The following table gives calculated values for the band gap and mean nearest-neighbour distance of 14 crystals that contain gallium. All values come from PBE calculations performed in CP2K 2026.2.

| crystal | band gap (eV) | mean nearest-neighbour distance (Å) |
|---|---|---|
| Ga2InSbAs2 (Imm2) | 0.000 | 2.5624 |
| GaInCu2Se4 (Aem2) | 0.000 | 2.4553 |
| Al2Ga2AsN3 (R3m) | 0.000 | 2.0171 |
| Ga2PN (R3m) | 0.000 | 2.0968 |
| Ga4AsP2N (R3m) | 0.000 | 2.2566 |
| AlGaSbP (Pm) | 0.195 | 2.4726 |
| GaAuGeSe4 (I-4) | 0.498 | 2.4697 |
| ScAlGaInSe6 (R3) | 0.770 | 2.6047 |
| AlGa4N5 (C2/m) | 0.797 | 2.0986 |
| AlGa3As2P2 (R3m) | 0.894 | 2.4190 |
| Al4Ga3As3P4 (R3m) | 1.145 | 2.4119 |
| Al3Ga2As2P3 (Cm) | 1.442 | 2.4044 |
| Sc2GaInO6 (P-6m2) | 2.151 | 2.0611 |
| YGaO3 (I4/mcm) | 3.557 | 2.0404 |

The values of the band gap and the mean nearest-neighbour distance vary independently of each other in this table, as far as can be seen. Measured band gaps are usually larger than those obtained with PBE.